We calculated the density of states near the Fermi level and Fermi velocity of 8 crystals that contain niobium. The method was LDA. The program was ABINIT. The results are collected in the table below. All structures had been relaxed in advance. That relaxation used r2SCAN, a different method. One column is different from the others. The mean atomic mass comes from the formula, not from the calculations.

```
crystal  structure  DOS within 0.2 eV of the Fermi level (states/eV per atom)  mean atomic mass (u)  mean Fermi velocity (×10⁵ m/s)
NbP      rock salt                                                        0.8                  61.9                            6.58
NbVSiN         R3m                                                        1.0                  46.5                            2.96
TaNbSi2       R-3m                                                        0.7                  82.5                            4.90
NbP        WC type                                                        0.3                  61.9                            3.03
TiNbAlW       P4mm                                                        0.6                  87.9                            2.70
NbC      rock salt                                                        0.4                  52.5                            8.00
NbWSi2        R-3m                                                        0.8                  83.2                            4.68
NbAlRh2     P4/mmm                                                        0.6                  81.4                            5.64
```

We looked for a connection between the Fermi velocity and the density of states near the Fermi level. In this table, none is clearly visible. The density of states near the Fermi level is highest for NbVSiN. Its value is 1.0 states/eV per atom. The density of states near the Fermi level is lowest for NbP (WC type). Its value is 0.3 states/eV per atom. Now split the table into two groups. 3 crystals contain silicon. Their mean density of states near the Fermi level is 0.8 states/eV per atom. The remaining crystals have a mean density of states near the Fermi level of 0.5 states/eV per atom.